Crystals that contain indium, density and volume per atom

Calculated density and volume per atom for 9 crystals that contain indium (PBE, VASP 6.6.1). Mean atomic mass comes straight from the formula, not from the calculations.

| crystal | structure | density (g/cm³) | mean atomic mass (u) | volume per atom (Å³) |
|---|---|---|---|---|
| InCdI3 | cubic perovskite | 4.7 | 122 | 42.5 |
| InCd3O | Pm-3m | 4.9 | 94 | 31.5 |
| InSbO2 | Pma2 | 5.2 | 67 | 21.4 |
| ScIn3SbP | P-6m2 | 5.8 | 90 | 25.9 |
| AlIn3N2 | P6/mmm | 6.1 | 67 | 18.0 |
| In3P | I4/mmm | 6.3 | 94 | 24.6 |
| InCo2 | I4/mmm | 7.4 | 78 | 17.4 |
| InHg | WC type | 9.6 | 158 | 27.2 |
| InPt3 | Cu3Au type | 17.5 | 175 | 16.6 |

There is a general tendency here for a larger volume per atom to go with a lower density. Against the trend, InHg has a density of 9.6 g/cm³, higher than the 5.2 g/cm³ of InSbO2, even though its volume per atom of 27.2 Å³ is larger than the 21.4 Å³ of InSbO2. Although InHg has the larger volume per atom, it is denser than InSbO2 because its mean atomic mass is higher, 158 u compared with 67 u. Range of volume per atom: from 16.6 Å³ for InPt3 up to 42.5 Å³ for InCdI3.